## Numerical results for point defects in crystals that contain tellurium: defect formation energy and maximum shift of a host atom

This table contains 8 point defects in crystals that contain tellurium. For each, the defect formation energy and maximum shift of a host atom were calculated with MACE-MPA-0+D3(BJ) in MACE 0.3.16.

| crystal | crystal structure | defect | defect formation energy (eV) | max. shift of a host atom (Å) |
|---|---|---|---|---|
| Mo2TeSe3 | Pmn2_1 | Se-on-Mo antisite (next to 6 Se), cell of 24 atoms | 3.6 | 0.50 |
| Zn2HgTe2Se | P3m1 | Hg-on-Te antisite (next to 4 Zn), cell of 24 atoms | 2.3 | 0.18 |
| TeO2 | P4_32_12 | Cu interstitial, cell of 25 atoms | 1.8 | 0.30 |
| Bi2Sb2Te3S3 | R3m | S vacancy (site 3 of 3), cell of 29 atoms | 1.7 | 0.21 |
| BiSbTe2Se | P2/m | Sb vacancy, cell of 29 atoms | 1.4 | 0.15 |
| Sb2Te2Se | R-3m | Sb vacancy, cell of 34 atoms | 1.1 | 0.13 |
| W2TeS3 | P3m1 | Cu interstitial, cell of 25 atoms | 0.8 | 0.21 |
| BiSbTe3 | – | Bi-on-Te antisite (next to 1 Bi and 2 Sb), sheet, cell of 20 atoms | 0.6 | 0.10 |

Of all entries, the Se-on-Mo antisite in Mo2TeSe3 has the largest maximum shift of a host atom (0.50 Å) and the Bi-on-Te antisite in BiSbTe3 the smallest maximum shift of a host atom (0.10 Å). In most cases, a larger maximum shift of a host atom goes with a higher defect formation energy. The Cu interstitial in W2TeS3 and the Sb vacancy in BiSbTe2Se depart from this tendency. The maximum shift of a host atom of the Cu interstitial in W2TeS3 is larger (0.21 Å against 0.15 Å), but its defect formation energy is lower (0.8 eV against 1.4 eV). The mean maximum shift of a host atom is 0.15 Å among the 4 crystals that contain antimony and 0.30 Å among the others. Defect energies are given for neutral defects, with atoms exchanged with the pure elements.